## A table of surface energy, electron affinity and minimum direct gap for films with (110) faces

Below you will find 8 films with (110) faces. Their surface energy, electron affinity and minimum direct gap were calculated with r2SCAN, and VASP was the program used.

| crystal | crystal structure | film | surface energy (J/m²) | electron affinity (eV) | minimum direct gap (eV) |
|---|---|---|---|---|---|
| HfSnS4(110) | Imma | 5.2 Å | 0.4 | 4.681 | 1.65 |
| CdGeAs2(110) | I-42d | 6.4 Å | 0.6 | 4.671 | 0.70 |
| CdS(110) | zinc blende | 12.4 Å | 0.5 | 4.339 | 1.91 |
| LaVO4(110) | I4_1/amd | 10.5 Å | 0.8 | 4.168 | 3.25 |
| GaN(110) | zinc blende | 8.0 Å | 2.0 | 4.034 | 2.00 |
| Al2AsP(110) | Pmn2_1 | 3.4 Å | 0.7 | 2.931 | 3.05 |
| CaSe(110) | rock salt | 10.4 Å | 0.9 | 2.337 | 2.12 |
| SrS(110) | rock salt | 16.9 Å | 0.9 | 1.794 | 2.52 |

Next, compare minimum direct gap and electron affinity. In this table, a larger minimum direct gap usually goes along with a smaller electron affinity. Looking closely, LaVO4(110) and CaSe(110) do not fit the pattern. The minimum direct gap is 3.25 eV for LaVO4(110) and 2.12 eV for CaSe(110), while the electron affinity is 4.168 eV for LaVO4(110) and 2.337 eV for CaSe(110), so the electron affinity of LaVO4(110) is larger. The largest minimum direct gap belongs to LaVO4(110), at 3.25 eV. At the other end sits CdGeAs2(110), whose minimum direct gap of 0.70 eV is the smallest in the table.